Band gaps in crystals of space group P-3m1

Here we compare band gaps for 8 crystals of space group P-3m1. The values come from calculations with PBEsol, run in FLEUR. Before these calculations, the crystal structures had been relaxed with another method, PBE. The mean atomic mass is not a calculated result. It follows from the formula.

```
crystal   band gap (eV)  mean atomic mass (u)
CuAu2               0.0                   152
SrCd2Sb2            0.0                   111
Zr2InSe3            0.0                    89
BaMg2Sb2            0.8                    86
LaYGa2O6            2.4                    46
YSc2N3              0.0                    37
SrMg2N2             1.7                    33
CaMg2N2             2.0                    23
```

The 3 crystals that contain magnesium have a mean band gap of 1.5 eV. The others average 0.5 eV. In most cases, the mean atomic mass is lower when the band gap is larger. This is a tendency, not a law. One exception is BaMg2Sb2 compared with YSc2N3. The band gap of BaMg2Sb2 is larger (0.8 eV against 0.0 eV). Its mean atomic mass, 86 u, is still higher than the 37 u of YSc2N3.